Table of minimum direct gaps for crystals that contain tantalum

The table lists the minimum direct gaps of 6 crystals that contain tantalum, calculated with PBE+U in GPAW. The geometries used here come from an earlier relaxation with PBE. Mean atomic masses in the table follow from the formulas and are not outputs of the calculations.

```
crystal,minimum direct gap (eV),mean atomic mass (u)
LiTaO3 (Cmcm),3.791,47
TaNbAg2O6 (R3),2.072,59
TaAgO3 (Cmcm),1.895,67
TaVSe5 (Pm),0.642,90
KTaO3 (Cmcm),4.141,54
ScTaO4 (Cmmm),2.575,48
```

Of all entries, the largest minimum direct gap belongs to KTaO3 (4.141 eV) and the smallest minimum direct gap to TaVSe5 (0.642 eV). As the minimum direct gap increases, the mean atomic mass tends to decrease. KTaO3 has a larger minimum direct gap than LiTaO3 (4.141 eV against 3.791 eV), yet its mean atomic mass is higher, at 54 u against 47 u.